For 12 crystals that contain tungsten, the densities of states near the Fermi level were calculated with rev-vdW-DF2 using Quantum ESPRESSO, and the results are given below. The crystal structures had been relaxed with PBEsol before these calculations. The column for mean atomic mass was derived from the chemical formula, not calculated.

```
crystal,structure,mean atomic mass (u),DOS within 0.2 eV of the Fermi level (states/eV per atom)
Ti2Al5W,Pmm2,51.81,0.570
NbWMo2,Imm2,117.16,0.476
Ta2VW3,Cmmm,160.73,0.736
TiW2,CdI2 type,138.52,1.049
Nb2VW3,Cmmm,131.38,0.675
Ti4WN5,Immm,44.53,0.441
NbV2WSi4,Pmm2,61.37,0.569
Zr2HfWC4,Cm,74.10,0.298
TaW2,CdI2 type,182.88,0.432
W2Mo,CdI2 type,154.54,0.502
WSiGe,I4mm,94.85,0.165
NbW2,CdI2 type,153.53,0.450
```

In these results, mean atomic mass and density of states near the Fermi level did not appear to be related in any clear way. Of the entries, 3 contain titanium. Their mean density of states near the Fermi level was 0.687 states/eV per atom, compared with 0.478 states/eV per atom for the others.